# Comparing distance to the site's neighbours, change in volume per atom and density of states near the Fermi level across point defects in crystals that contain copper

Here we have calculated the distance to the site's neighbours, change in volume per atom and density of states near the Fermi level for 10 point defects in crystals that contain copper, using PBE as the method and the unnamed code as the program, and collected the results in a table.

```
crystal	crystal structure	defect	mean distance to neighbours (Å)	change in volume (%)	DOS within 0.4 eV of the Fermi level (states/eV per atom)
Sr2Cu6P5	I4/mmm	10% As	2.526	1.411	0.2
LaCu2Ge2	I4/mmm	10% Si	2.412	-0.687	0.3
Cu5Au2Pd	P4/mmm	25% Hg	2.731	1.349	0.3
Cu5AuSn2	Amm2	25% Pb	2.948	2.695	0.3
Al2CuAg	P2/m	6.25% Ge, +2.4% biaxial strain in the (001) plane	2.859	0.209	0.3
Zn2Cu5	R-3m	12.5% Mn	2.622	-0.144	0.3
Cu2AuSn3	Cm	5.56% Pb	2.866	0.485	0.4
BaZnCuAs2	I-4m2	20% Ni	2.348	-1.002	0.4
GaCoCuAs	Pmn2_1	Si-doped, cell of 32 atoms	2.537	-0.712	0.5
InCoCuSb	Pmn2_1	25% As	2.520	-2.368	0.6
```

- Of all the crystals listed, Cu5AuSn2 with 25% Pb has the largest distance to the site's neighbours (2.948 Å) and BaZnCuAs2 with 20% Ni the smallest (2.348 Å).
- The distance to the site's neighbours and the change in volume per atom generally go up together here: where the distance to the site's neighbours is larger, the change in volume per atom is usually larger too.
- We should not expect the rule to hold for every pair. For Al2CuAg with 6.25% Ge and Sr2Cu6P5 with 10% As, the distance to the site's neighbours values are 2.859 Å and 2.526 Å, so Al2CuAg with 6.25% Ge has the larger one, but the change in volume per atom values are 0.209 % and 1.411 %, and the change in volume per atom of Al2CuAg with 6.25% Ge is smaller.
- A similar distance to the site's neighbours does not guarantee a similar change in volume per atom, as Sr2Cu6P5 with 10% As and Si-doped GaCoCuAs show. With 2.526 Å and 2.537 Å, their distance to the site's neighbours hardly differs, but the change in volume per atom is 1.411 % and -0.712 % respectively.